### Computed volume per atom, density and formation energy across crystals of space group Pmn2_1 that contain silicon

We report here the volume per atom, density and formation energy of 14 crystals of space group Pmn2_1 that contain silicon. Each value comes from a PBE calculation run in GPAW 26.7.0.

```json
[
  {"crystal": "TiSiO4", "volume per atom (Å³)": 9.4, "density (g/cm³)": 4.1, "formation energy (eV/atom)": -2.72},
  {"crystal": "ScNbSi2", "volume per atom (Å³)": 16.6, "density (g/cm³)": 4.9, "formation energy (eV/atom)": -0.74},
  {"crystal": "ZrTiSi2", "volume per atom (Å³)": 16.3, "density (g/cm³)": 5.0, "formation energy (eV/atom)": -0.84},
  {"crystal": "Ti2SiSn", "volume per atom (Å³)": 17.8, "density (g/cm³)": 5.7, "formation energy (eV/atom)": -0.38},
  {"crystal": "Mn2GaSi", "volume per atom (Å³)": 13.1, "density (g/cm³)": 6.6, "formation energy (eV/atom)": -0.05},
  {"crystal": "Ni2SiGe", "volume per atom (Å³)": 13.0, "density (g/cm³)": 7.0, "formation energy (eV/atom)": -0.40},
  {"crystal": "CoNiSiGe", "volume per atom (Å³)": 12.7, "density (g/cm³)": 7.1, "formation energy (eV/atom)": -0.38},
  {"crystal": "Y2Ru2SiGe", "volume per atom (Å³)": 18.4, "density (g/cm³)": 7.2, "formation energy (eV/atom)": -0.76},
  {"crystal": "NiPdSiGe", "volume per atom (Å³)": 14.5, "density (g/cm³)": 7.6, "formation energy (eV/atom)": -0.40},
  {"crystal": "NiPtSi2", "volume per atom (Å³)": 13.9, "density (g/cm³)": 9.2, "formation energy (eV/atom)": -0.55},
  {"crystal": "CoPtSi2", "volume per atom (Å³)": 13.7, "density (g/cm³)": 9.4, "formation energy (eV/atom)": -0.58},
  {"crystal": "PdPtSi2", "volume per atom (Å³)": 15.3, "density (g/cm³)": 9.7, "formation energy (eV/atom)": -0.59},
  {"crystal": "Lu2Ru2SiGe", "volume per atom (Å³)": 17.7, "density (g/cm³)": 10.2, "formation energy (eV/atom)": -0.75},
  {"crystal": "HfTaSiGe", "volume per atom (Å³)": 17.5, "density (g/cm³)": 10.9, "formation energy (eV/atom)": -0.29}
]
```

At the upper end of the formation energy column stands Mn2GaSi with -0.05 eV/atom. At the lower end stands TiSiO4 with -2.72 eV/atom. For these crystals, knowing the density says little about the formation energy. The mean formation energy is -0.50 eV/atom for the crystals outside the group of 3 that contain titanium, and -1.31 eV/atom within that group.